### Volume per atom, formation energy and density of states near the Fermi level calculated for crystals that contain gallium

Listed here are 8 crystals that contain gallium together with their volume per atom, formation energy and density of states near the Fermi level, which were obtained from LDA calculations in SIESTA. The column of mean atomic masses is derived from the formulas rather than computed.

| crystal | volume per atom (Å³) | formation energy (eV/atom) | DOS within 0.2 eV of the Fermi level (states/eV per atom) | mean atomic mass (u) |
|---|---|---|---|---|
| GaSbAsN (R3m) | 18.981 | 0.04 | 0.4 | 70.1 |
| Ga3Pb2S2 (R-3m) | 21.527 | -0.06 | 0.5 | 98.2 |
| Zn2Ga2Te5 (P-3m1) | 23.793 | -0.17 | 0.4 | 100.9 |
| Ga2SbP (R3m) | 23.975 | -0.18 | 0.0 | 73.0 |
| SrGa2Ag3 (P6/mmm) | 19.707 | -0.28 | 0.5 | 91.8 |
| AlGa4As3N2 (R3m) | 17.459 | -0.35 | 0.1 | 55.9 |
| Mg2GaNi3 (R-3m) | 13.039 | -0.36 | 0.5 | 49.1 |
| Al3Ga2AsN4 (Imm2) | 12.492 | -1.06 | 0.1 | 35.1 |

Of all entries, Al3Ga2AsN4 has the smallest volume per atom at 12.492 Å³, whereas Ga2SbP reaches 23.975 Å³, the largest volume per atom listed. Moving to entries with a larger volume per atom, one usually finds that the mean atomic mass is higher as well. Compared with Ga3Pb2S2, Ga2SbP has a larger volume per atom (23.975 Å³ vs. 21.527 Å³) and still a lower mean atomic mass (73.0 u vs. 98.2 u), contrary to the trend.

LDA usually gives volumes slightly smaller than measured ones, and therefore densities that are slightly too high. These calculations do not establish that all of the crystals can be made, and some of them exist only on paper.